### Surface energy and mean nearest-neighbour distance of films that contain bismuth

The table below lists the surface energy and mean nearest-neighbour distance of 15 films that contain bismuth, calculated with SevenNet-l3i5 in SevenNet 0.13.0.

```
crystal	crystal structure	film	surface energy (J/m²)	mean nearest-neighbour distance (Å)
CsNa2Bi(110)	Heusler	8.6 Å	0.053	3.4550
K2BiSbTe4(010)	C2/m	4.5 Å	0.112	3.0201
PbBi(110)	P4/mmm	4.9 Å	0.150	3.2633
Bi4Te3(11-20)	R-3m	4.4 Å	0.216	3.0190
NaBiTe2(11-20)	R-3m	9.0 Å	0.234	2.9839
NaBiO2(001)	C2/c	4.8 Å	0.245	2.1580
MgSnBi2(11-20)	R3m	4.8 Å	0.259	2.8931
CuBi2(101)	I4/mcm	11.0 Å	0.295	2.7369
Bi2TeO2(101)	I4/mmm	7.6 Å	0.315	2.4086
GaNi2Bi(010)	Pmc2_1	12.0 Å	0.580	2.4519
RhBi(10-10)	NiAs type	7.2 Å	0.672	2.7490
La2BiO2(100)	I4/mmm	6.1 Å	0.700	2.4730
Li2NbBiO6(11-20)	R-3	7.9 Å	0.875	1.9603
InNi2Bi(100)	Pmn2_1	6.0 Å	0.879	2.5776
TiCoBi(110)	half-Heusler	8.4 Å	1.229	2.4713
```

Of all entries, TiCoBi(110) has the highest surface energy, at 1.229 J/m², while CsNa2Bi(110) has the lowest surface energy, at 0.053 J/m². Mean nearest-neighbour distance and surface energy run roughly against each other: the crystals with a larger mean nearest-neighbour distance mostly have a lower surface energy.

Exceptions exist, such as RhBi(10-10) compared with NaBiO2(001). The mean nearest-neighbour distance of RhBi(10-10) (2.7490 Å) is larger than that of NaBiO2(001) (2.1580 Å), but its surface energy (0.672 J/m²) is higher than 0.245 J/m². When only the 3 crystals that contain sodium are considered, the mean surface energy is 0.177 J/m². The rest average 0.523 J/m².